# Point defects in crystals that contain germanium compared by change in volume per atom and distance to the site's neighbours

For 8 point defects in crystals that contain germanium, we calculated the change in volume per atom and distance to the site's neighbours with PBE, using Quantum ESPRESSO 7.5, and collect the results here.

```
crystal,crystal structure,defect,change in volume (%),mean distance to neighbours (Å)
Ni2Ge,P6_3/mmc,25% Cd,4.298,2.6328
HfGe2SnO8,I-4,"Sb-doped, cell of 48 atoms",2.942,2.0703
Ti4GeC3,P-43m,"Sb-doped, cell of 32 atoms",1.575,2.5798
MgGeSeS,Pmm2,"Sb-doped, cell of 32 atoms",1.214,2.8157
Ge,P6_3/mmc,12.5% Ga,0.209,2.5064
Si2GeSn,P-4m2,"Sb-doped, +0.75% biaxial strain in the (001) plane, cell of 32 atoms",0.089,2.6338
Mo3Ge,Pm-3n,25% Ga,0.030,2.7755
Si3Ge7,R3m,16.7% Mn,-3.580,2.3478
```

In this set, the change in volume per atom is largest for Ni2Ge with 25% Cd (4.298 %) and smallest for Si3Ge7 with 16.7% Mn (-3.580 %). No clear link between change in volume per atom and distance to the site's neighbours appears in these data.